**Calculated surface energy and mean nearest-neighbour distance for films that contain phosphorus**

Using MACE 0.3.16 with MACE-MPA-0, we computed the surface energy and mean nearest-neighbour distance of 12 films that contain phosphorus. The table summarizes the results.

| crystal | crystal structure | film | surface energy (J/m²) | mean nearest-neighbour distance (Å) |
|---|---|---|---|---|
| Al2Ga2PN3(11-20) | P3m1 | 8.3 Å | 1.0 | 1.9439 |
| Al2PN(100) | P-4m2 | 5.3 Å | 1.2 | 2.0271 |
| TaP4(101) | P4/mmm | 8.1 Å | 0.9 | 2.2505 |
| Al2InP3(100) | Cmc2_1 | 17.9 Å | 0.7 | 2.3940 |
| AlGaIn2P4(010) | Cm | 6.0 Å | 0.6 | 2.3956 |
| TiNbP2(100) | Imm2 | 5.0 Å | 2.4 | 2.4594 |
| Ga3InSb2AsP(010) | Cm | 4.2 Å | 0.4 | 2.4687 |
| BaAl2P2(11-20) | P6_3/mmc | 7.9 Å | 0.6 | 2.4950 |
| AlIn2As2P(11-20) | P3m1 | 8.4 Å | 0.5 | 2.5078 |
| BaRu2P2(101) | I4/mmm | 11.4 Å | 1.3 | 2.5184 |
| Ca4SbPO(100) | I4mm | 9.1 Å | 0.7 | 2.5766 |
| Nb2As3P(100) | C2/m | 4.6 Å | 0.9 | 2.6431 |

In this set, the surface energy is highest for TiNbP2(100) (2.4 J/m²) and lowest for Ga3InSb2AsP(010) (0.4 J/m²). No clear link between surface energy and mean nearest-neighbour distance appears in these data. For the 4 crystals that contain indium, the mean surface energy is 0.6 J/m², compared with 1.1 J/m² for all other entries.